**Films with (100) faces: density of states near the Fermi level, mean nearest-neighbour distance and work function**

We calculate the density of states near the Fermi level, mean nearest-neighbour distance and work function of 12 films with (100) faces. We use PBEsol and run the calculations in Quantum ESPRESSO 7.5. The table below shows the results.

```
crystal,crystal structure,film,DOS within 0.2 eV of the Fermi level (states/eV per atom),mean nearest-neighbour distance (Å),work function (eV)
MnFe6(100),C2/m,8.7 Å,1.1,2.3908,4.407
TiTaCo2Si2(100),Pmn2_1,5.5 Å,0.9,2.3535,4.625
In2Ni3Au(100),I4mm,7.8 Å,0.7,2.5213,4.528
IrO2(100),–,"9 Å, O at the surface",0.7,1.9471,6.298
NbRuO4(100),Cmmm,13.0 Å,0.7,1.9419,4.891
SrRu2As2(100),I4/mmm,6.3 Å,0.6,2.5595,4.028
WMoC(100),Pca2_1,9.0 Å,0.6,2.0690,4.372
Ir2SeO3(100),–,"9 Å, Se at the surface",0.6,2.0167,4.985
BaNbMnAs2(100),I-4m2,6.0 Å,0.6,2.6296,3.437
Nb2SiAsP2(100),–,"8 Å, Si at the surface",0.5,2.3935,4.048
TaCrO4(100),Cmmm,9.7 Å,0.4,1.9086,4.804
CdGeTe2(100),–,"12 Å, Cd at the surface",0.4,2.8795,4.676
```

- The work function of IrO2(100) is 6.298 eV. This is the largest value here. The smallest value belongs to BaNbMnAs2(100), at 3.437 eV.
- The work function and the mean nearest-neighbour distance tend to move in opposite directions. A larger work function usually goes with a smaller mean nearest-neighbour distance.
- An exception is CdGeTe2(100) against WMoC(100): CdGeTe2(100) has the larger work function of the two (4.676 eV against 4.372 eV), yet its mean nearest-neighbour distance of 2.8795 Å is larger than that of WMoC(100) (2.0690 Å).
- Another exception comes from IrO2(100) and TaCrO4(100). The work function of IrO2(100) is 6.298 eV, and that of TaCrO4(100) is 4.804 eV. So IrO2(100) has the larger work function. Still, its mean nearest-neighbour distance of 1.9471 Å is larger than the 1.9086 Å of TaCrO4(100).
- The mean work function is 3.838 eV for the 3 crystals that contain arsenic and 4.843 eV for all others.